This table covers 9 films that contain gallium. Their surface energy and mean nearest-neighbour distance were calculated in UPET 0.3.1 at the PET-OMAD-S level.

| crystal | crystal structure | film | surface energy (J/m²) | mean nearest-neighbour distance (Å) |
|---|---|---|---|---|
| GaAl3N4(010) | Cm | 6.3 Å | 2.20 | 1.83 |
| Al4GaP5(11-20) | R3m | 5.8 Å | 1.04 | 2.33 |
| Al2Ga(001) | C2/m | 18.8 Å | 0.77 | 2.83 |
| GaBP2(11-20) | P3m1 | 7.0 Å | 0.73 | 2.03 |
| AlGa2As2P(010) | Imm2 | 11.9 Å | 0.64 | 2.38 |
| Al3Ga2SbAs4(11-20) | R3m | 8.2 Å | 0.64 | 2.46 |
| AlGa2SbAs2(100) | Pmn2_1 | 4.1 Å | 0.54 | 2.45 |
| Al2GaInSbAs3(010) | Cm | 4.2 Å | 0.54 | 2.47 |
| GaSb(100) | I-4m2 | 5.4 Å | 0.27 | 2.84 |

In this set, the mean nearest-neighbour distance is largest for GaSb(100) (2.84 Å) and smallest for GaAl3N4(010) (1.83 Å). Crystals with a higher surface energy tend to have a smaller mean nearest-neighbour distance. Al2Ga(001) runs against this trend: its surface energy is higher than that of AlGa2SbAs2(100) (0.77 J/m² against 0.54 J/m²), yet its mean nearest-neighbour distance, at 2.83 Å, is larger than the 2.45 Å of AlGa2SbAs2(100).